Calculated formation energies of crystals of three elements

For 18 crystals of three elements, formation energies were computed at the RPA@r2SCAN level using VASP and are summarized in the table. Crystal structures were relaxed beforehand with r2SCAN. Mean atomic masses are derived from the formulae and do not result from the calculations.

```
crystal	structure	formation energy (eV/atom)	mean atomic mass (u)
B2SbP	P-4m2	0.003	44
Si4SnC5	P3m1	-0.035	29
BaAl2C2	P-3m1	-0.145	43
WMo3N4	P-6m2	-0.252	66
LiCo2Si	Heusler	-0.289	38
Cr3W2N5	P-6m2	-0.367	59
VGaSe2	R-3m	-0.495	70
Al2InAs3	P3m1	-0.528	66
Ta2AlC	R3m	-0.591	100
TaNbN2	Pmma	-1.198	75
TaV2N3	R32	-1.198	54
ZrNbN2	P-6m2	-1.468	53
NbGaO2	R-3m	-1.761	49
CaNiO2	P4/mmm	-2.030	33
BaSr3O8	Immm	-2.143	44
SrZnO2	Cmcm	-2.379	46
Ca2VO4	I4/mmm	-2.989	28
SrSiO3	cubic perovskite	-3.060	33
```

Formation energy varies independently of mean atomic mass across the listed crystals, as far as the table shows. The 6 crystals that contain oxygen have a mean formation energy of -2.394 eV/atom, against -0.547 eV/atom for the remainder. The formation energy of B2SbP, 0.003 eV/atom, is the maximum of the set. The minimum, -3.060 eV/atom, belongs to SrSiO3.